Crystals of space group Fm-3m compared by formation energy and band gap

Take 12 crystals of space group Fm-3m. Their formation energy and band gap, as listed below, were obtained from r2SCAN calculations in GPAW 26.7.0.

```
crystal     formation energy (eV/atom)  band gap (eV)
In2SnF6                         −2.300            3.5
Na2YAgBr6                       −1.628            3.1
Tl3SbBr6                        −0.876            1.0
Cs3BiCl6                        −1.839            4.4
Na2LiScCl6                      −2.129            4.2
BaSrSn6                         −0.339            0.0
KW3                              1.811            0.0
Na2ZnHgH6                        0.044            0.0
Cu3Bi                            0.349            0.0
Rb2PtCl6                        −1.489            2.1
K2NaAlH6                        −0.341            3.1
Cs2InAgCl6                      −1.687            1.6
```

- KW3 has the highest formation energy here, 1.811 eV/atom. In2SnF6 has the lowest, −2.300 eV/atom.
- Now compare the band gap with the formation energy. Crystals whose band gap is larger mostly have a lower formation energy. This is a tendency, not a strict rule.
- Compare K2NaAlH6 with Cs2InAgCl6. The band gap is 3.1 eV for K2NaAlH6 and 1.6 eV for Cs2InAgCl6. The formation energy is −0.341 eV/atom for K2NaAlH6 and −1.687 eV/atom for Cs2InAgCl6. So here the trend breaks, since the formation energy of K2NaAlH6 is higher.

Calculations like these do not tell us whether all of these crystals can be made. Some of them exist only on paper.